## Calculated values of volume per atom and density for crystals that contain tin

We calculated the volume per atom and density of 12 crystals that contain tin with SevenNet-0, running SevenNet 0.13.0, and the values are set out in the table below. No calculation was needed for the mean atomic mass, which was obtained from the formula of each crystal.

| crystal | volume per atom (Å³) | density (g/cm³) | mean atomic mass (u) |
|---|---|---|---|
| Ba2TiSnO6 (Fm-3m) | 13.9 | 6.4 | 54 |
| SiGe5Sn3C9 (P31m) | 13.5 | 5.9 | 48 |
| Sn2SeS3 (Ima2) | 25.4 | 4.5 | 69 |
| FeSn2 (I4/mcm) | 18.6 | 8.7 | 98 |
| La4InSnPb4 (P4/m) | 32.1 | 8.4 | 162 |
| CdSnP2 (Pmn2_1) | 26.6 | 4.6 | 73 |
| ZnSnO2 (I-42d) | 16.0 | 5.6 | 54 |
| PtSn (NiAs type) | 20.9 | 12.4 | 157 |
| SrSn2PbO6 (I-42m) | 13.9 | 7.5 | 63 |
| CuSn (P6/mmm) | 19.5 | 7.8 | 91 |
| Si2GeSnO8 (P3) | 18.7 | 2.8 | 31 |
| ZrHf2SnO8 (Pmm2) | 11.6 | 8.3 | 58 |

The largest volume per atom in the table was that of La4InSnPb4, 32.1 Å³, and the smallest was that of ZrHf2SnO8, 11.6 Å³. Crystals with a larger volume per atom tended to have a higher mean atomic mass as well. This did not hold for Si2GeSnO8 and ZrHf2SnO8. The volume per atom of Si2GeSnO8 was larger (18.7 Å³ against 11.6 Å³), while its mean atomic mass was lower (31 u against 58 u). For the 5 crystals that contain oxygen, the mean volume per atom was 14.8 Å³. For the rest of the table it was 22.4 Å³. The crystals FeSn2 and Si2GeSnO8 had nearly the same volume per atom, 18.6 Å³ and 18.7 Å³, but clearly different values of the mean atomic mass: 98 u and 31 u.